For 9 crystals that contain aluminium, the longitudinal speed of sound, elastic constant C13, effective hole mass and bulk modulus were calculated with PBEsol, using VASP, and are summarised in the table.

```
crystal	structure	longitudinal speed of sound (km/s)	C13 (GPa)	hole mass (mₑ)	bulk modulus (GPa)
ScAlO3	R-3	8.6	67	1.067	165.37
Al3CuP2Se2	P-4m2	5.9	63	0.511	79.03
YAl2GaN4	P-42m	7.4	140	1.596	165.27
Al6TeO12	R-3	9.1	158	1.101	222.60
Al2Ga2InP5	I-4m2	6.2	61	0.266	81.57
Y3Al2InN6	P31m	6.3	109	2.114	133.25
AlGa4P5	I-4m2	6.4	62	0.235	85.41
Al3GaH12	R-3m	7.1	9	0.601	33.07
GaAlSb2	I-42d	4.4	39	0.104	52.82
```

- For Al6TeO12, a bulk modulus of 222.60 GPa is obtained, the highest in the table. The lowest, 33.07 GPa, is obtained for Al3GaH12.
- A general tendency is seen: as the elastic constant C13 becomes higher, the bulk modulus mostly becomes higher too.
- An exception is seen for Al3CuP2Se2 and Al2Ga2InP5: Al3CuP2Se2 has the higher elastic constant C13 of the two (63 GPa against 61 GPa), yet its bulk modulus is lower (79.03 GPa against 81.57 GPa).
- Averaged over the 5 crystals that contain gallium, the bulk modulus is 83.63 GPa. For the remaining crystals the average is 150.06 GPa.